# Results: surface energy, electron affinity and mean nearest-neighbour distance of films with (010) faces

Listed below are 13 films with (010) faces and their surface energy, electron affinity and mean nearest-neighbour distance, each computed in Quantum ESPRESSO with LDA.

```
crystal,crystal structure,film,surface energy (J/m²),electron affinity (eV),mean nearest-neighbour distance (Å)
Al4InSbAs4(010),Imm2,8.2 Å,0.773,4.400,2.4663
ZrPbS3(010),Pnma,3.7 Å,0.502,4.333,2.4454
Sr3Ca2O5(010),C2/m,7.0 Å,1.385,1.575,2.2712
ScInN2(010),Pmmn,9.0 Å,1.169,2.903,2.2117
LaYO3(010),P2_1/m,3.7 Å,1.190,1.748,2.1618
Sc2AlIn3N6(010),C2/m,9.5 Å,2.089,3.674,2.0898
LaYSc2O6(010),Cm,5.1 Å,1.510,1.807,2.0214
HfTiO4(010),Pc,4.9 Å,1.051,4.623,1.8861
ZrTiO4(010),Pc,4.9 Å,1.053,4.674,1.8858
Ga3AlN4(010),Cm,7.9 Å,2.231,3.939,1.8546
SiSe2O6(010),P2_1/c,6.5 Å,1.184,4.814,1.7533
Si2GeN4(010),P2_1/m,4.4 Å,2.975,5.450,1.6868
KNO3(010),Pnma,7.9 Å,0.359,4.009,1.5254
```

No tendency linking the mean nearest-neighbour distance to the surface energy could be identified from these data. A mean surface energy of 1.765 J/m² is obtained for the 5 crystals that contain nitrogen, compared with 1.081 J/m² for the others.